Point defects in crystals that contain selenium: outward shift of the neighbours and density of states near the Fermi level

The table below lists the outward shift of the neighbours and density of states near the Fermi level of 13 point defects in crystals that contain selenium, all calculated with r2SCAN+D3(BJ) in VASP.

```
crystal     crystal structure                                            defect  mean outward shift of neighbours (Å)  DOS within 0.4 eV of the Fermi level (states/eV per atom)
ZrSnSe4                  P2/m               Se-on-Sn antisite, cell of 24 atoms                                 -0.07                                                      0.112
ZrPtSe2S2                P3m1               Se-on-Pt antisite, cell of 24 atoms                                  0.14                                                      0.126
TaSnSe4                  P2/m                      Sn vacancy, cell of 23 atoms                                 -0.02                                                      0.229
ZrPtTeSe3                P3m1        Se vacancy (site 2 of 3), cell of 23 atoms                                  0.11                                                      0.250
Hf3Te3Se2S               P3m1        Se vacancy (site 1 of 2), cell of 35 atoms                                  0.02                                                      0.278
NbBSe                    R-3m                       B vacancy, cell of 23 atoms                                  0.03                                                      0.282
Hf4TeSe7                 P3m1        Hf vacancy (site 4 of 4), cell of 35 atoms                                 -0.09                                                      0.293
HfTaSe4                 P-3m1               Hf-on-Ta antisite, cell of 24 atoms                                  0.04                                                      0.304
TaWSe4                  P-3m1                      Ta vacancy, cell of 35 atoms                                 -0.05                                                      0.321
NbWSe3S                  P3m1                Se-on-S antisite, cell of 24 atoms                                  0.08                                                      0.335
NbW3SeS7                 P3m1         W vacancy (site 1 of 3), cell of 35 atoms                                  0.01                                                      0.347
TaW3Se8                  Pmm2  Ta-on-W antisite (site 3 of 3), cell of 24 atoms                                  0.03                                                      0.393
NbMo3Se8                 Pmm2        Mo vacancy (site 3 of 3), cell of 23 atoms                                  0.00                                                      0.588
```

The Se-on-Pt antisite in ZrPtSe2S2 has the largest outward shift of the neighbours here, 0.14 Å, while the Hf vacancy in Hf4TeSe7 has the smallest outward shift of the neighbours, -0.09 Å. In this table the density of states near the Fermi level and the outward shift of the neighbours are not related in any clear way. The 4 crystals that contain sulfur have a mean outward shift of the neighbours of 0.06 Å, the others one of 0.00 Å.